We calculated the volume per atom and lattice parameter c of 9 crystals with the hcp structure with PBEsol. The calculations were run in Quantum ESPRESSO 7.5, and the results are collected in the table below.

```
crystal,volume per atom (Å³),c (Å)
Sr,52.43,6.889
Tl,28.66,5.423
Hg,23.91,5.409
Nb,17.98,5.176
Ge,18.36,4.998
Au,17.00,4.802
V,13.30,4.632
Pd,14.67,4.565
Cu,11.27,4.146
```

Among these crystals the lattice parameter c is largest for Sr and smallest for Cu, with values of 6.889 Å and 4.146 Å. Broadly, the lattice parameter c follows the volume per atom: a larger volume per atom mostly goes with a larger lattice parameter c. One exception is Ge. Its volume per atom is larger than that of Nb (18.36 Å³ against 17.98 Å³), yet its lattice parameter c is smaller (4.998 Å against 5.176 Å).